# Exercise: work function and density of states near the Fermi level for films that contain aluminium

This exercise uses 8 films that contain aluminium. Their work function and density of states near the Fermi level come from calculations with vdW-DF-cx in SIESTA 5.4.2. The structures used here come from an earlier relaxation with PBE.

| crystal | crystal structure | film | work function (eV) | DOS within 0.2 eV of the Fermi level (states/eV per atom) |
|---|---|---|---|---|
| Al4P2S3(11-20) | P-6m2 | 7.5 Å | 5.37 | 0.504 |
| Al2NiRu(110) | P4/mmm | 8.5 Å | 4.73 | 0.540 |
| Al4RuMo(100) | Cmmm | 6.8 Å | 4.24 | 0.752 |
| Al4CuIr(100) | I422 | 12.1 Å | 4.16 | 0.404 |
| Al4SiC2(11-20) | R-3m | 5.3 Å | 4.15 | 0.102 |
| Ti2AlGa(110) | Pmmm | 4.6 Å | 4.10 | 1.596 |
| TiAl2(001) | I4_1/amd | 18.2 Å | 4.03 | 0.457 |
| Ba3Al2Si2(010) | Immm | 5.1 Å | 0.28 | 0.570 |

In this table, knowing the work function does not tell us much about the density of states near the Fermi level. The work function of Al4SiC2(11-20) is 4.15 eV, close to the 4.10 eV of Ti2AlGa(110). The density of states near the Fermi level, however, is 0.102 states/eV per atom for Al4SiC2(11-20) and 1.596 states/eV per atom for Ti2AlGa(110).